# Calculated formation energy and lattice parameter c of crystals of space group C222

We calculated the formation energy and lattice parameter c of 10 crystals of space group C222 with RPBE, using SIESTA 5.4.2, and the results are listed below.

```json
[
  {"crystal": "CuAg3Au8", "formation energy (eV/atom)": 0.144, "c (Å)": 8.705},
  {"crystal": "CuAuSn8", "formation energy (eV/atom)": 0.045, "c (Å)": 6.708},
  {"crystal": "Al8CuAg3", "formation energy (eV/atom)": 0.031, "c (Å)": 8.957},
  {"crystal": "V2WGe6", "formation energy (eV/atom)": -0.003, "c (Å)": 6.734},
  {"crystal": "Ta2WGe6", "formation energy (eV/atom)": -0.011, "c (Å)": 6.829},
  {"crystal": "Nb2WGe6", "formation energy (eV/atom)": -0.115, "c (Å)": 6.849},
  {"crystal": "Hf2SnO6", "formation energy (eV/atom)": -2.513, "c (Å)": 6.815},
  {"crystal": "TiSi2O6", "formation energy (eV/atom)": -2.638, "c (Å)": 5.879},
  {"crystal": "ZrSi2O6", "formation energy (eV/atom)": -2.712, "c (Å)": 6.065},
  {"crystal": "HfSi2O6", "formation energy (eV/atom)": -2.733, "c (Å)": 6.037}
]
```

The highest formation energy in the table belongs to CuAg3Au8 (0.144 eV/atom). The lowest formation energy belongs to HfSi2O6 (-2.733 eV/atom). On the whole, a larger lattice parameter c goes with a higher formation energy in this table. Expect some exceptions. The tendency does not hold for Nb2WGe6 and CuAuSn8. The lattice parameter c of Nb2WGe6 is 6.849 Å and that of CuAuSn8 is 6.708 Å, but the formation energy of Nb2WGe6 (-0.115 eV/atom) is lower than that of CuAuSn8 (0.045 eV/atom). Crystals that contain oxygen (4 of them) have a mean formation energy of -2.649 eV/atom, whereas the other crystals average 0.015 eV/atom.